## Crystals that contain aluminium and their Young's modulus and mean nearest-neighbour distance

The following table gives calculated values for the Young's modulus and mean nearest-neighbour distance of 14 crystals that contain aluminium. All values come from CHGNet 0.3.0 calculations performed in the chgnet package.

```
crystal,structure,Young's modulus (GPa),mean nearest-neighbour distance (Å)
AlAs,zinc blende,16.8,2.48
AlPt3,Cu3Au type,82.5,2.78
LaScAlBiO6,R3,149.2,2.04
AlRh,CsCl type,121.4,2.60
La3Al2FeO9,P4/mmm,224.9,2.07
Al3InP4,P-43m,38.7,2.41
ScAl2,cubic Laves,34.6,2.83
AlN,rock salt,336.9,2.03
SrTiAl2O6,P4/mmm,247.5,1.98
AlIn3P4,P-43m,21.7,2.46
GaAlP2,P-4m2,49.2,2.38
InAlN2,Pmn2_1,139.8,1.97
Al2CuO4,spinel,145.4,1.93
Sr2VAlO6,Fm-3m,193.5,2.08
```

As a rule, those crystals whose mean nearest-neighbour distance is larger have a Young's modulus that is lower. An exception is La3Al2FeO9 compared with InAlN2. Its mean nearest-neighbour distance is larger: 2.07 Å versus 1.97 Å. Its Young's modulus is higher: 224.9 GPa versus 139.8 GPa. Averaged over the 3 crystals that contain phosphorus, the Young's modulus is 36.5 GPa. For the remaining crystals the average is 153.9 GPa. Whether each of these crystals can actually be made is not settled by such calculations, and some are known only on paper.